### Reading a table of crystals of space group Pm that contain silicon: density of states near the Fermi level, volume per atom and density

Consider the following 14 crystals of space group Pm that contain silicon. Their density of states near the Fermi level, volume per atom and density were calculated using CP2K 2026.2 at the PBEsol level, and the results are given in the table. The mean atomic mass column is obtained from the formula alone, not from the computed results.

| crystal | DOS within 0.2 eV of the Fermi level (states/eV per atom) | volume per atom (Å³) | density (g/cm³) | mean atomic mass (u) |
|---|---|---|---|---|
| Pt4SiPb3 | 0.38 | 20.672 | 14.359 | 178.75 |
| HfTa3Si2Ge2 | 0.54 | 16.268 | 11.774 | 115.35 |
| PdPt2IrSi4 | 0.24 | 14.681 | 11.327 | 100.14 |
| NiPtIr2Si4 | 0.22 | 13.905 | 11.204 | 93.82 |
| Ti3Ta2WSi2 | 1.22 | 15.690 | 9.863 | 93.19 |
| Ni2IrRuSi4 | 0.36 | 12.869 | 8.436 | 65.38 |
| Ni3IrSi3Ge | 0.28 | 12.929 | 8.431 | 65.65 |
| Ni2IrMoSi4 | 0.30 | 13.089 | 8.213 | 64.74 |
| Ni2PdPtSi4 | 0.25 | 13.465 | 8.189 | 66.40 |
| TiPtRu2Si4 | 0.30 | 14.274 | 8.106 | 69.68 |
| Zr3HfSi2Ge2 | 0.22 | 17.926 | 7.568 | 81.70 |
| HfTi3Si2Ge2 | 0.28 | 15.934 | 6.820 | 65.44 |
| Ni3RuSi4 | 0.22 | 12.330 | 6.557 | 48.69 |
| ZrNb2PdSi4 | 0.57 | 15.894 | 6.475 | 61.97 |

At one end of the range of densities stands Pt4SiPb3, with 14.359 g/cm³. At the other end is ZrNb2PdSi4, with 6.475 g/cm³. Crystals with a higher density tend, on the whole, to have a higher mean atomic mass as well. Compare Ni2IrRuSi4 with Zr3HfSi2Ge2: Ni2IrRuSi4 has the higher density, 8.436 g/cm³ as against 7.568 g/cm³, and yet its mean atomic mass (65.38 u) is lower than that of Zr3HfSi2Ge2 (81.70 u). Heavier atoms alone do not make Zr3HfSi2Ge2 denser than Ni2IrRuSi4. Its atoms occupy 17.926 Å³ each, compared with 12.869 Å³ in Ni2IrRuSi4, and since density is mean atomic mass over volume per atom, this larger volume is the whole reason for its lower density. Taking the 5 crystals that contain platinum on their own, we find a mean density of 10.637 g/cm³. For the remainder the mean is 8.237 g/cm³.